Electron mean free path at 300 K, mean nearest-neighbour distance and electron–phonon coupling constant across crystals of space group Cmmm

Each row holds one of 15 crystals of space group Cmmm, with its electron mean free path at 300 K, mean nearest-neighbour distance and electron–phonon coupling constant as calculated by r2SCAN in the unnamed plane-wave code.

```json
[
  {"crystal": "Al3NiRu2", "electron mean free path at 300 K (nm)": 31, "mean nearest-neighbour distance (Å)": 2.523, "electron–phonon coupling λ": 0.1},
  {"crystal": "Al3Ni5", "electron mean free path at 300 K (nm)": 14, "mean nearest-neighbour distance (Å)": 2.458, "electron–phonon coupling λ": 0.1},
  {"crystal": "In3CoNi2", "electron mean free path at 300 K (nm)": 12, "mean nearest-neighbour distance (Å)": 2.583, "electron–phonon coupling λ": 0.2},
  {"crystal": "Al4Ni3Cu", "electron mean free path at 300 K (nm)": 19, "mean nearest-neighbour distance (Å)": 2.487, "electron–phonon coupling λ": 0.3},
  {"crystal": "NbW", "electron mean free path at 300 K (nm)": 14, "mean nearest-neighbour distance (Å)": 2.786, "electron–phonon coupling λ": 0.3},
  {"crystal": "In3Ni2Ag", "electron mean free path at 300 K (nm)": 11, "mean nearest-neighbour distance (Å)": 2.656, "electron–phonon coupling λ": 0.4},
  {"crystal": "Al7Cu", "electron mean free path at 300 K (nm)": 15, "mean nearest-neighbour distance (Å)": 2.746, "electron–phonon coupling λ": 0.4},
  {"crystal": "TaW", "electron mean free path at 300 K (nm)": 10, "mean nearest-neighbour distance (Å)": 2.774, "electron–phonon coupling λ": 0.4},
  {"crystal": "VW", "electron mean free path at 300 K (nm)": 8, "mean nearest-neighbour distance (Å)": 2.631, "electron–phonon coupling λ": 0.5},
  {"crystal": "Al7Ir", "electron mean free path at 300 K (nm)": 9, "mean nearest-neighbour distance (Å)": 2.738, "electron–phonon coupling λ": 0.5},
  {"crystal": "V4C3", "electron mean free path at 300 K (nm)": 4, "mean nearest-neighbour distance (Å)": 2.016, "electron–phonon coupling λ": 0.5},
  {"crystal": "NbAl6W", "electron mean free path at 300 K (nm)": 5, "mean nearest-neighbour distance (Å)": 2.691, "electron–phonon coupling λ": 0.6},
  {"crystal": "Hf4CN3", "electron mean free path at 300 K (nm)": 7, "mean nearest-neighbour distance (Å)": 2.265, "electron–phonon coupling λ": 0.6},
  {"crystal": "ZrTa3C4", "electron mean free path at 300 K (nm)": 4, "mean nearest-neighbour distance (Å)": 2.239, "electron–phonon coupling λ": 0.8},
  {"crystal": "TaNb", "electron mean free path at 300 K (nm)": 3, "mean nearest-neighbour distance (Å)": 2.862, "electron–phonon coupling λ": 1.3}
]
```

- As a rule, though not without exceptions, the electron mean free path at 300 K is shorter where the electron–phonon coupling constant is larger.
- Compare Al7Cu with In3CoNi2: Al7Cu has a larger electron–phonon coupling constant (0.4 against 0.2), and still its electron mean free path at 300 K is longer (15 nm against 12 nm).
- The series VW 8 nm, NbW 14 nm, TaW 10 nm replaces one element by the next one down its group, and the electron mean free path at 300 K changes direction along the way.
- The 5 crystals that contain nickel have a mean electron mean free path at 300 K of 17 nm. The others average 8 nm.